We calculated the Young's modulus, longitudinal speed of sound and elastic constant C12 of 8 crystals that contain oxygen with vdW-DF-C09, using SIESTA, and list them in the following table.

```
crystal          structure  Young's modulus (GPa)  longitudinal speed of sound (km/s)  C12 (GPa)
TiO2                  Pa-3                    292                                9.47     183.72
BaTaO3    cubic perovskite                    256                                6.06     102.73
Li2VSbO6               R-3                    238                                7.72      60.18
BaPbO3    cubic perovskite                    167                                4.94      44.13
CdMoSiO6              P312                    150                                6.39     167.17
CuO              rock salt                    147                                6.17     164.11
Sr2PbO4             I4/mmm                    138                                5.20      32.21
LaScO3               P-6m2                     96                                6.23     106.18
```

Values of elastic constant C12 range from 32.21 GPa for Sr2PbO4 to 183.72 GPa for TiO2. A higher longitudinal speed of sound mostly goes with a higher elastic constant C12, though not in every case.

Li2VSbO6 runs against this trend: its longitudinal speed of sound is higher than that of CuO (7.72 km/s against 6.17 km/s), yet its elastic constant C12 is lower (60.18 GPa against 164.11 GPa). BaTaO3 and CuO have nearly the same longitudinal speed of sound, 6.06 km/s and 6.17 km/s, but their elastic constant C12 differs clearly, 102.73 GPa against 164.11 GPa.